# Calculated band gaps of crystals of four elements

The band gaps given here for 8 crystals of four elements were obtained by calculation, with GLLB-SC as the method and GPAW as the code. Structural relaxation was carried out earlier with PBEsol, and the relaxed structures served as input for these calculations. Unlike the other columns, the mean atomic mass comes from the formula of each crystal rather than from the calculations.

```
crystal     structure  mean atomic mass (u)  band gap (eV)
Si2Ge3SnN8         Pm                 36.06           3.74
Li2VBiO6           R3                 36.98           2.60
BaZrAl2O6         R32                 37.85           5.64
BaSrTi2O6         R3m                 41.67           4.17
Mg2ZnCdS4          Pm                 44.33           3.79
Sc2ZrPbO6      P2_1/c                 48.43           2.04
BaSrPbF6         P3m1                 60.68           8.06
AlCuGeSe4         I-4                 68.43           1.86
```

Of the crystals in the table, BaSrPbF6 has the largest band gap, at 8.06 eV, and AlCuGeSe4 the smallest band gap, at 1.86 eV. In this table, band gap and mean atomic mass show no clear relation to each other. A mean band gap of 5.96 eV is found for the 3 crystals that contain barium, and one of 2.81 eV for the remaining crystals.

Calculations of this kind do not show whether all of these crystals can be made, and some of them exist only on paper.